Calculated substitution energy, change in volume per atom, maximum gap near the Fermi level and distance to the site's neighbours of point defects in crystals that contain molybdenum

The table below lists the substitution energy, change in volume per atom, maximum gap near the Fermi level and distance to the site's neighbours of 7 point defects in crystals that contain molybdenum, as calculated with PBE+D3(BJ) in GPAW.

\begin{tabular}{lrrrrrr}
\hline
crystal & crystal structure & defect & substitution energy (eV) & change in volume (\%) & max. gap near the Fermi level (eV) & mean distance to neighbours (Å) \\
\hline
MoS2 & P6\_3/mmc & W-doped, cell of 24 atoms & 0.14 & 0.111 & 0.76 & 2.4012 \\
Mo2TeSe2S & P3m1 & Sb-doped, cell of 24 atoms & 0.87 & -0.471 & 0.24 & 2.7746 \\
WMoSe4 & P-6m2 & Re-doped, cell of 24 atoms & 1.74 & -1.019 & 0.63 & 2.5169 \\
WMoSe2S2 & P-6m2 & Br-doped, cell of 24 atoms & 1.91 & 1.113 & 0.51 & 2.6468 \\
W3MoSe4S4 & P3m1 & Bi-doped, cell of 36 atoms & 2.93 & 2.137 & 0.38 & 2.8864 \\
Mo2SeS3 & R3m & Ga-doped, cell of 24 atoms & 4.44 & 1.106 & 0.68 & 2.4557 \\
W2Mo2Se3S5 & Cm & In-doped, cell of 24 atoms & 5.08 & 3.467 & 0.40 & 2.5711 \\
\hline
\end{tabular}

The table shows a tendency for substitution energy and change in volume per atom to increase together, though not without exceptions. The comparison of Re-doped WMoSe4 with W-doped MoS2 runs against this tendency. Although the substitution energy of Re-doped WMoSe4 is higher, at 1.74 eV compared with 0.14 eV, its change in volume per atom of -1.019 % is smaller than the 0.111 % of W-doped MoS2. Among all entries, the substitution energy is highest for In-doped W2Mo2Se3S5, with 5.08 eV, and lowest for W-doped MoS2, with 0.14 eV.

All defects considered are neutral. Their energies are given for atoms exchanged with the pure elements.